Computed mean nearest-neighbour distance, density of states near the Fermi level, formation energy and density across crystals that contain sulfur

Collected here are the mean nearest-neighbour distance, density of states near the Fermi level, formation energy and density of 11 crystals that contain sulfur, as obtained from PBE+D3(BJ) calculations in VASP 6.6.1.

| crystal | structure | mean nearest-neighbour distance (Å) | DOS within 0.2 eV of the Fermi level (states/eV per atom) | formation energy (eV/atom) | density (g/cm³) |
|---|---|---|---|---|---|
| PtWTeS3 | P3m1 | 2.470 | 0.51 | -0.14 | 8.5 |
| Re2Se3S | P3m1 | 2.484 | 0.72 | -0.17 | 9.6 |
| ReSnTeS3 | P3m1 | 2.603 | 0.50 | -0.20 | 6.8 |
| VAlSe2S2 | Pm | 2.374 | 0.40 | -0.75 | 4.4 |
| VCrS4 | P2/m | 2.318 | 0.56 | -0.83 | 4.0 |
| TiMoSe2S2 | Pm | 2.448 | 0.60 | -0.91 | 5.4 |
| VWS4 | Cm | 2.354 | 0.47 | -0.96 | 6.0 |
| TaS2 | rutile | 2.414 | 0.49 | -0.99 | 6.9 |
| NbWMoS6 | Cm | 2.409 | 0.34 | -1.04 | 6.0 |
| Hf3Te3Se2S | Cm | 2.686 | 0.20 | -1.13 | 7.8 |
| ZrTi2Se5S | P3m1 | 2.563 | 0.24 | -1.23 | 5.3 |

The density of states near the Fermi level spans from 0.20 states/eV per atom for Hf3Te3Se2S up to 0.72 states/eV per atom for Re2Se3S. In most cases, a crystal with a higher formation energy also has a higher density of states near the Fermi level. For ReSnTeS3 and TiMoSe2S2 the tendency does not hold. With -0.20 eV/atom, the formation energy of ReSnTeS3 is higher than the -0.91 eV/atom of TiMoSe2S2, yet its density of states near the Fermi level, 0.50 states/eV per atom, is lower than 0.60 states/eV per atom.